Calculated distance to the site's neighbours, maximum atomic spin moment, substitution energy and change in volume per atom of tin-doped crystals

The following table gives calculated values of distance to the site's neighbours, maximum atomic spin moment, substitution energy and change in volume per atom for 7 tin-doped crystals. All values were obtained with PBEsol in the unnamed code.

| crystal | crystal structure | defect | mean distance to neighbours (Å) | max. spin moment of an atom (μB) | substitution energy (eV) | change in volume (%) |
|---|---|---|---|---|---|---|
| MnNiF6 | R-3 | Sn-doped, cell of 32 atoms | 1.9743 | 2.6 | -0.42 | 3.17 |
| MnInO3 | P6_3/mmc | Sn-doped, cell of 30 atoms | 2.0138 | 3.4 | 1.01 | 3.81 |
| MgCoGeO4 | Imma | Sn-doped, cell of 28 atoms | 2.0716 | 2.3 | 0.48 | 2.80 |
| YTaO4 | P2/c | Sn-doped, cell of 24 atoms | 2.0952 | 0.2 | 6.79 | 0.63 |
| Sc2AlGaO6 | R3 | Sn-doped, cell of 40 atoms | 2.1939 | 0.1 | 2.57 | 2.30 |
| AlFeCo2 | Heusler | Sn-doped, cell of 32 atoms | 2.5131 | 2.8 | 1.39 | 2.02 |
| Co | hcp | Sn-doped, cell of 36 atoms | 2.5511 | 1.7 | 0.49 | 2.13 |

Of the crystals listed, Sn-doped MnInO3 has the largest change in volume per atom, at 3.81 %, and Sn-doped YTaO4 the smallest change in volume per atom, at 0.63 %. In general, the distance to the site's neighbours decreases as the change in volume per atom increases, although the correspondence is not strict. One departure concerns Sn-doped Co and Sn-doped YTaO4. With a change in volume per atom of 2.13 %, Sn-doped Co exceeds Sn-doped YTaO4 (0.63 %), while its distance to the site's neighbours, at 2.5511 Å, is larger than that of Sn-doped YTaO4, at 2.0952 Å.

The defects considered are neutral, and their energies refer to atoms exchanged with the pure elements.